Computed density of states near the Fermi level, surface energy and work function for films that contain iridium

Listed below are the density of states near the Fermi level, surface energy and work function of 11 films that contain iridium, as calculated with PBE in GPAW.

| crystal | crystal structure | film | DOS within 0.2 eV of the Fermi level (states/eV per atom) | surface energy (J/m²) | work function (eV) |
|---|---|---|---|---|---|
| LaIr2As2(110) | P4/nmm | 8.7 Å | 0.53 | 0.917 | 3.957 |
| Ti2NiIrGe2(100) | Pmn2_1 | 7.7 Å | 0.86 | 1.965 | 4.421 |
| HfIrSi2(100) | Pmn2_1 | 8.1 Å | 0.44 | 1.428 | 4.475 |
| Al4CuIr(11-20) | R-3m | 8.3 Å | 0.45 | 1.356 | 4.477 |
| CoIrSiGe(100) | P2_1 | 9.3 Å | 0.83 | 1.529 | 4.564 |
| NiIrSiGe(100) | Pmn2_1 | 7.1 Å | 0.54 | 1.760 | 4.726 |
| IrWO4(010) | Cmmm | 10.1 Å | 0.43 | 0.859 | 4.766 |
| PdIrGe(100) | P4/nmm | 7.8 Å | 0.69 | 1.357 | 4.859 |
| Ir2B3(100) | C2/m | 10.5 Å | 0.27 | 1.313 | 5.313 |
| PtIr(100) | C2/m | 9.0 Å | 1.49 | 1.835 | 5.535 |
| Pt4Ir(001) | I4/m | 7.9 Å | 1.57 | 1.988 | 5.574 |

Sorting by density of states near the Fermi level brings out a trend: the surface energy is mostly higher where the density of states near the Fermi level is higher, even if not in every case. Against this tendency, LaIr2As2(110) has a higher density of states near the Fermi level than HfIrSi2(100) (0.53 states/eV per atom against 0.44 states/eV per atom) but a lower surface energy (0.917 J/m² against 1.428 J/m²). At the top end of the density of states near the Fermi level range stands Pt4Ir(001) with 1.57 states/eV per atom. The bottom end is Ir2B3(100) with 0.27 states/eV per atom.